Using SevenNet 0.13.0 at the SevenNet-0 level, we calculated the shear modulus and mean nearest-neighbour distance of 10 crystals that contain bismuth. The results are tabulated below.

```
crystal,structure,shear modulus (GPa),mean nearest-neighbour distance (Å)
Mg6BiSbAs2,Fmm2,17.21,2.736
NbBiO4,Cmmm,52.67,2.072
Mg10GaBi,C2,7.17,3.100
KHf2BiO6,Amm2,61.91,2.146
SrYbMg4Bi4,C2/m,9.58,3.036
ScBiSb2Te4Se2,Pm,5.71,2.858
In2Ni3Bi2,C2/m,19.68,2.640
Al3BiO6,C2,33.13,1.787
Sr3Bi4,Fdd2,6.82,3.312
Y4NbBi2SbS14,C2/m,20.16,2.619
```

KHf2BiO6 tops the table for shear modulus with 61.91 GPa, while ScBiSb2Te4Se2 comes last with 5.71 GPa. Sorting the table by shear modulus shows the mean nearest-neighbour distance generally decreasing, with some exceptions. For Mg10GaBi and ScBiSb2Te4Se2 the pattern is reversed: Mg10GaBi has the higher shear modulus (7.17 GPa vs 5.71 GPa) but the larger mean nearest-neighbour distance (3.100 Å vs 2.858 Å). KHf2BiO6 and Al3BiO6 provide a further counter-example. The shear modulus is higher for KHf2BiO6 than for Al3BiO6, at 61.91 GPa and 33.13 GPa respectively, whereas the mean nearest-neighbour distance of KHf2BiO6 (2.146 Å) is larger than that of Al3BiO6 (1.787 Å). The 3 crystals that contain oxygen have a mean shear modulus of 49.24 GPa, compared with 12.33 GPa for the rest.